For 17 crystals of space group Pmmm that contain platinum, the density and lattice parameter a were calculated with SevenNet-0 in SevenNet, and the table gathers the results.

| crystal | density (g/cm³) | a (Å) |
|---|---|---|
| MnFeCoPt | 12.2 | 3.591 |
| Mn2PdPt | 11.2 | 2.974 |
| Fe2CoNi4Pt | 10.6 | 3.636 |
| Fe2PdPt | 12.4 | 2.686 |
| FeNiAuPt | 14.9 | 3.773 |
| InCuAgPt | 12.1 | 4.018 |
| Fe2CoNi3Pt2 | 12.3 | 3.663 |
| FeCoPt2 | 15.5 | 2.714 |
| Fe2NiPt | 12.4 | 2.642 |
| MnFe4Pd2Pt | 11.0 | 2.585 |
| AlGaPt10P2 | 16.2 | 3.948 |
| CoNiPt2 | 15.7 | 2.715 |
| NiPtIrRu | 16.4 | 3.757 |
| MnFeNi5Pt | 10.5 | 3.606 |
| PtRhO4 | 9.0 | 3.186 |
| MnNiPdPt | 12.6 | 3.742 |
| MnFeCo5Pt | 10.8 | 3.505 |

PtRhO4 has the lowest density in the set, 9.0 g/cm³, while that of NiPtIrRu is the highest, at 16.4 g/cm³. In this table, lattice parameter a and density show no clear relation. The 6 crystals that contain manganese have a mean density of 11.4 g/cm³, against 13.4 g/cm³ for the rest.

Not all of these crystals are known to be makeable. Calculations like these cannot settle that, and some of the crystals exist only on paper.